## Calculated volume per atom, density and formation energy of crystals that contain zirconium

The table lists the volume per atom, density and formation energy of 11 crystals that contain zirconium, calculated with PBEsol in VASP.

```
crystal      structure  volume per atom (Å³)  density (g/cm³)  formation energy (eV/atom)
BaCaZrHfO6        Pmmm                 14.06            6.414                      -3.362
ZrWMoO8             Cm                 16.63            4.528                      -2.469
Zr2TiGeO8         C222                 12.60            4.733                      -2.932
ZrTa5CN5          P3m1                 10.75           13.873                      -1.228
Zr2SnPbO8         Cmm2                 12.98            6.782                      -2.381
ZrHf3Si4Se4       I4mm                 17.80            8.199                      -1.106
Zr3Tl            Pm-3n                 21.77            9.116                      -0.191
ZrHfSe4          P-4m2                 23.09            7.020                      -1.068
Ca2ZrGeO6         Amm2                 12.74            4.431                      -2.794
BaSrZrSnO6        P4mm                 14.06            6.272                      -2.871
MgZrZnRu         F-43m                 16.45            7.117                      -0.206
```

Of all entries, ZrTa5CN5 shows the highest density (13.873 g/cm³) and Ca2ZrGeO6 the lowest density (4.431 g/cm³). Where the formation energy is higher, the density is usually higher too. ZrWMoO8 runs against this: its formation energy is higher than that of BaCaZrHfO6 (-2.469 eV/atom against -3.362 eV/atom), yet its density is lower (4.528 g/cm³ against 6.414 g/cm³). Mean density: 5.527 g/cm³ for the 6 crystals that contain oxygen, 9.065 g/cm³ for the rest.